Crystals that contain gallium: Poisson's ratio, estimated Vickers hardness, formation energy and longitudinal speed of sound

We compute the Poisson's ratio, estimated Vickers hardness, formation energy and longitudinal speed of sound of 6 crystals that contain gallium with PBEsol, using Quantum ESPRESSO, and collect the results in the table.

| crystal | structure | Poisson's ratio | estimated Vickers hardness (GPa) | formation energy (eV/atom) | longitudinal speed of sound (km/s) |
|---|---|---|---|---|---|
| AlGa2PN2 | I-4m2 | 0.2718 | 11.7 | -0.64 | 7.3 |
| Al2GaAsN2 | I-4m2 | 0.3140 | 8.5 | -0.55 | 6.8 |
| Al3Ga2As3P2 | R3m | 0.2603 | 6.6 | -0.43 | 5.9 |
| Al2GaSbP2 | Imm2 | 0.2695 | 6.0 | -0.34 | 5.8 |
| GaAs | zinc blende | 0.2453 | 6.5 | -0.31 | 4.9 |
| GaIn3As4 | P-43m | 0.2910 | 4.3 | -0.21 | 4.2 |

At -0.21 eV/atom, the formation energy of GaIn3As4 exceeds that of every other crystal here, and at -0.64 eV/atom, the formation energy of AlGa2PN2 falls below all the rest. Sorting the crystals by the formation energy gives exactly the reverse of their order by the longitudinal speed of sound.